## Table of minimum direct gaps for crystals that contain scandium

We calculated the minimum direct gaps of 10 crystals that contain scandium with HSE06 in PySCF. The results are collected in the table below. The crystal structures were relaxed beforehand with a different method, r2SCAN. Unlike the other columns, the mean atomic mass is fixed by the formula and needs no calculation.

```json
[
  {"crystal": "Sc2AlBN4", "structure": "Pm", "minimum direct gap (eV)": 3.3, "mean atomic mass (u)": 23},
  {"crystal": "ScAlN2", "structure": "P4/mmm", "minimum direct gap (eV)": 1.8, "mean atomic mass (u)": 25},
  {"crystal": "ScGa2BN4", "structure": "P3m1", "minimum direct gap (eV)": 3.6, "mean atomic mass (u)": 31},
  {"crystal": "ScGaN2", "structure": "P3m1", "minimum direct gap (eV)": 3.3, "mean atomic mass (u)": 36},
  {"crystal": "LaScO3", "structure": "P3m1", "minimum direct gap (eV)": 5.3, "mean atomic mass (u)": 46},
  {"crystal": "YScInN3", "structure": "P3m1", "minimum direct gap (eV)": 3.1, "mean atomic mass (u)": 48},
  {"crystal": "ScIn3N4", "structure": "Pm", "minimum direct gap (eV)": 1.5, "mean atomic mass (u)": 56},
  {"crystal": "ScCuTeS", "structure": "Pmm2", "minimum direct gap (eV)": 0.4, "mean atomic mass (u)": 67},
  {"crystal": "ScAgTeS", "structure": "Pmm2", "minimum direct gap (eV)": 0.9, "mean atomic mass (u)": 78},
  {"crystal": "Sc2GeTe2Se2", "structure": "I-4m2", "minimum direct gap (eV)": 1.1, "mean atomic mass (u)": 82}
]
```

When the crystals are compared by mean atomic mass, those with a higher mean atomic mass mostly have a smaller minimum direct gap. The tendency does not hold for LaScO3 and ScAlN2. For LaScO3, the mean atomic mass is 46 u and the minimum direct gap is 5.3 eV. For ScAlN2, they are 25 u and 1.8 eV. So LaScO3 has the higher mean atomic mass but the larger minimum direct gap.

Split the table in two groups. The 3 crystals that contain tellurium have a mean minimum direct gap of 0.8 eV, and all others have a mean of 3.1 eV. Among these crystals, the minimum direct gap ranges from 0.4 eV for ScCuTeS to 5.3 eV for LaScO3. Whether each of these crystals can be made is not something this kind of calculation can tell. Some of them exist only on paper.